Crystals of space group P-4m2 and their shear modulus and elastic constant C13

Each row of the table is one of 16 crystals of space group P-4m2. The columns give the shear modulus and elastic constant C13 from PET-OMat-S calculations. UPET was used for all of them.

```
crystal	shear modulus (GPa)	C13 (GPa)
FeCoN2	48.5	234
GaInAs2	29.2	38
MgCuS2	11.2	62
Ti2Pt2SiGe	63.6	129
Y2FeRuSi2	51.9	61
ZnHgSe2	19.3	40
Ca2Pb3Sb3	6.2	31
Zr2SiGeS2	84.8	68
MnFeNi4Pd2	76.2	129
GeC3	207.8	123
Fe2Co3Pd3	57.7	107
Zr3WO8	94.3	63
MgZn3Se4	23.9	42
Y2MnFePb2	20.4	49
Zr2HfNbO8	50.5	54
VFeNi3Pt3	87.1	165
```

A higher elastic constant C13 usually means a higher shear modulus in this table. The link is a tendency, not an exact one. One exception is FeCoN2 against Zr3WO8. FeCoN2 has the higher elastic constant C13 (234 GPa against 63 GPa). Yet its shear modulus is lower: 48.5 GPa against 94.3 GPa. The shear modulus is highest for GeC3 (207.8 GPa). It is lowest for Ca2Pb3Sb3 (6.2 GPa). Consider the 3 crystals that contain germanium. Their shear modulus averages 118.7 GPa. For all other crystals, the average is 44.3 GPa.